Using VASP 6.6.1 with PBE, we computed mean nearest-neighbour distance and formation energy for 16 crystals of space group P3m1. The values follow. The mean atomic mass is not a calculated result but follows from the formula.

| crystal | mean atomic mass (u) | mean nearest-neighbour distance (Å) | formation energy (eV/atom) |
|---|---|---|---|
| AlCu7Ag8 | 83.4 | 2.691 | 0.070 |
| MgHg3Se2S2 | 106.0 | 2.601 | −0.415 |
| Mn3CdSe4 | 74.1 | 2.576 | −0.433 |
| Zn2Hg3PbS6 | 94.3 | 2.502 | −0.341 |
| TiWSeS | 85.7 | 2.486 | −0.476 |
| HfSi5Ge6 | 62.9 | 2.448 | 0.138 |
| Al3Ga2BAs6 | 56.7 | 2.383 | −0.234 |
| GeSn2C | 80.5 | 2.369 | 0.639 |
| Ga3Sb2N | 77.8 | 2.340 | 0.171 |
| NaLiAl2S4 | 26.5 | 2.278 | −1.048 |
| Mg2CdCo3O6 | 36.2 | 2.142 | −1.329 |
| SrTiO3 | 36.7 | 2.101 | −2.771 |
| Al3SbN2 | 38.5 | 2.050 | −0.736 |
| Al2Ga3BiN6 | 46.3 | 1.973 | −0.458 |
| HfSi4C5 | 35.1 | 1.922 | −0.146 |
| NbSi5C6 | 25.4 | 1.916 | −0.125 |

The mean nearest-neighbour distance spans from 1.916 Å for NbSi5C6 to 2.691 Å for AlCu7Ag8. Where the mean nearest-neighbour distance is larger, the mean atomic mass is usually higher too. Compared with Al2Ga3BiN6, NaLiAl2S4 has a larger mean nearest-neighbour distance (2.278 Å, 1.973 Å) and still a lower mean atomic mass (26.5 u, 46.3 u).